Crystals of three elements: transverse speed of sound, Poisson's ratio and maximum zone-centre phonon frequency without LO shift

The numbers below are calculated, not measured: transverse speed of sound, Poisson's ratio and maximum zone-centre phonon frequency without LO shift for 16 crystals of three elements, obtained with SevenNet-l3i5 in SevenNet 0.13.0.

| crystal | transverse speed of sound (km/s) | Poisson's ratio | max. phonon at Γ, no LO shift (cm⁻¹) |
|---|---|---|---|
| Al4GeO8 (C2/m) | 4.9 | 0.2660 | 859 |
| HfAl4C4 (P-3m1) | 4.8 | 0.2241 | 822 |
| Mg4ZnO5 (I4/m) | 4.7 | 0.2478 | 489 |
| TaNbN2 (P-3m1) | 3.9 | 0.2729 | 695 |
| BaZrO3 (cubic perovskite) | 3.9 | 0.2519 | 472 |
| Co3Ni3Cu2 (P4mm) | 3.0 | 0.3306 | 306 |
| VAl3N (Pm-3m) | 2.8 | 0.3597 | 467 |
| Si4Ge5Sn (Cm) | 2.8 | 0.2966 | 344 |
| Co2NiPt (P4/mmm) | 2.8 | 0.3142 | 262 |
| CoPd2Rh (C2/m) | 2.5 | 0.3477 | 236 |
| HfTaSi (Ima2) | 2.3 | 0.3304 | 348 |
| NaTaP2 (R-3m) | 2.2 | 0.3197 | 332 |
| ZnCdO2 (P-4m2) | 2.1 | 0.3939 | 480 |
| ZnHgS2 (P3m1) | 1.8 | 0.3506 | 310 |
| LaAlAu (P6_3/mmc) | 1.6 | 0.3556 | 227 |
| CuAu3Sn4 (C2/m) | 1.2 | 0.3979 | 154 |

Looking down the columns, crystals with a higher transverse speed of sound usually show a lower Poisson's ratio. VAl3N and NaTaP2 go against the trend. The transverse speed of sound is higher for VAl3N (2.8 km/s versus 2.2 km/s), but the Poisson's ratio of VAl3N (0.3597) is higher than that of NaTaP2 (0.3197). A further case is Al4GeO8 against Mg4ZnO5. With 4.9 km/s against 4.7 km/s, Al4GeO8 has the higher transverse speed of sound, but its Poisson's ratio is higher: 0.2660 against 0.2478. Of all the entries, HfAl4C4 has the lowest Poisson's ratio (0.2241), while CuAu3Sn4 has the highest (0.3979).